GPAW 26.7.0 calculations with PBE give the volume per atom, density, effective electron mass and minimum direct gap listed here for 13 crystals of space group I-4.

```
crystal,volume per atom (Å³),density (g/cm³),electron mass (mₑ),minimum direct gap (eV)
ScHf2TaO8,11.21,8.77,1.798,3.96
ZrHfSn2O8,11.66,7.54,0.421,3.02
BaSrHfSnO6,14.31,7.17,0.370,3.81
SrZrSnPbO6,13.99,7.13,0.423,3.31
Zr2SiPbO8,11.32,6.67,0.842,2.14
ZnGa2Te4,31.50,5.39,0.111,1.04
In2CdSe4,30.15,5.18,0.119,0.96
ZnIn2Se4,28.21,5.14,0.116,0.99
Zr2TiSiO8,10.51,5.09,2.426,3.39
CaGa2Se4,27.88,4.22,0.243,2.22
Li2ZnSnSe4,25.52,4.18,0.254,1.50
SnO2,24.30,3.43,0.525,2.27
SiO2,16.47,2.02,0.560,5.67
```

Crystals with a larger effective electron mass mostly have a smaller volume per atom. The trend fails for SiO2 against ZrHfSn2O8. Effective electron mass: 0.560 mₑ and 0.421 mₑ. Volume per atom: 16.47 Å³ and 11.66 Å³. So SiO2 has the larger effective electron mass, yet its volume per atom is larger. Of all crystals here, Zr2TiSiO8 has the largest effective electron mass and ZnGa2Te4 the smallest. Among the 3 crystals that contain silicon, the mean effective electron mass is 1.276 mₑ. Among the others it is 0.438 mₑ.